Calculated net spin moments per atom of crystals that contain germanium

Calculations with PW91, run in FLEUR, provide the net spin moments per atom of the 11 crystals that contain germanium below. The crystal structures come from an earlier relaxation with a different method, PBE. The mean atomic mass does not come from the calculations. It follows from the formula.

| crystal | net moment per atom (μB) | mean atomic mass (u) |
|---|---|---|
| V4GeS8 (F-43m) | 0.31 | 40.99 |
| Mn6GeSnC2 (P4/mmm) | 0.63 | 54.50 |
| Ti3Co3SiGe2 (P-62m) | 0.08 | 54.86 |
| TiCoGe (P-62m) | 0.06 | 59.81 |
| Mn3Ni3Ge2 (Amm2) | 0.81 | 60.77 |
| CrCoGe2 (P2_1) | 0.22 | 64.05 |
| InCo4Ge (P-6m2) | 0.64 | 70.53 |
| YMn6SiGe2Sn3 (P-6m2) | 0.92 | 72.92 |
| Mn3Ru3Ge2 (Amm2) | 0.93 | 76.66 |
| YMn6Ge2Sn4 (P6/mmm) | 0.94 | 79.89 |
| EuPd2Ge2 (P4/nmm) | 1.38 | 102.01 |

As a rule, the mean atomic mass is higher where the net spin moment per atom is larger, with some exceptions. One exception involves V4GeS8 and TiCoGe. The net spin moment per atom of V4GeS8 (0.31 μB) exceeds that of TiCoGe (0.06 μB), while its mean atomic mass (40.99 u) is lower than that of TiCoGe (59.81 u).